Calculated mean nearest-neighbour distance, Young's modulus and minimum direct gap in crystals that contain zirconium

Here 6 crystals that contain zirconium are listed with mean nearest-neighbour distance, Young's modulus and minimum direct gap. These values were calculated in SIESTA 5.4.2 with optB88-vdW.

\begin{tabular}{lrrr}
\hline
crystal & mean nearest-neighbour distance (Å) & Young's modulus (GPa) & minimum direct gap (eV) \\
\hline
ZrHfCl8 (P2) & 2.3948 & 22.64 & 3.4 \\
ZrS2 (P6\_3mc) & 2.5757 & 56.97 & 1.4 \\
ZrO2 (P4\_2/nmc) & 2.0911 & 161.87 & 4.0 \\
Ba2ZrPbO6 (Fm-3m) & 2.2877 & 198.56 & 1.8 \\
ZrO2 (P4\_2/mnm) & 2.1136 & 235.90 & 3.4 \\
ZrO2 (fluorite) & 2.2165 & 289.47 & 3.7 \\
\hline
\end{tabular}

The mean nearest-neighbour distance ranges from 2.0911 Å for ZrO2 (P4_2/nmc) to 2.5757 Å for ZrS2. A larger mean nearest-neighbour distance mostly goes with a smaller minimum direct gap. This is a tendency, not a strict rule. The tendency fails for ZrHfCl8 and Ba2ZrPbO6. The mean nearest-neighbour distance is 2.3948 Å for ZrHfCl8 and 2.2877 Å for Ba2ZrPbO6. The minimum direct gap is 3.4 eV for ZrHfCl8 and 1.8 eV for Ba2ZrPbO6, so that of ZrHfCl8 is larger.